Below are the substitution energy and maximum gap near the Fermi level for 8 hafnium-doped crystals, calculated with r2SCAN+D3(BJ)-ATM as implemented in the unnamed code.

```
crystal    crystal structure                      defect  substitution energy (eV)  max. gap near the Fermi level (eV)
CuInS2                 I-42d  Hf-doped, cell of 32 atoms                      -0.8                                 0.6
TiS2               CdI2 type  Hf-doped, cell of 27 atoms                      -0.7                                 0.3
BaSrZr2O6              I-42m  Hf-doped, cell of 40 atoms                      -0.3                                 4.1
ZrO2                  rutile  Hf-doped, cell of 24 atoms                      -0.2                                 4.2
ScTaO4                  Pnc2  Hf-doped, cell of 24 atoms                       1.4                                 3.9
ScPtSb          half-Heusler  Hf-doped, cell of 48 atoms                       1.6                                 0.8
MgO                rock salt  Hf-doped, cell of 54 atoms                       5.1                                 5.5
CaF2                fluorite  Hf-doped, cell of 24 atoms                       5.5                                 7.3
```

The substitution energy is highest for Hf-doped CaF2, at 5.5 eV, and lowest for Hf-doped CuInS2, at -0.8 eV. Crystals with a higher substitution energy tend to have a larger maximum gap near the Fermi level as well, though the trend is not strict. One pair that goes against the trend is Hf-doped ScPtSb and Hf-doped BaSrZr2O6. The substitution energy is 1.6 eV for Hf-doped ScPtSb and -0.3 eV for Hf-doped BaSrZr2O6, while the maximum gap near the Fermi level is 0.8 eV and 4.1 eV, so the maximum gap near the Fermi level of Hf-doped ScPtSb is smaller despite its higher substitution energy.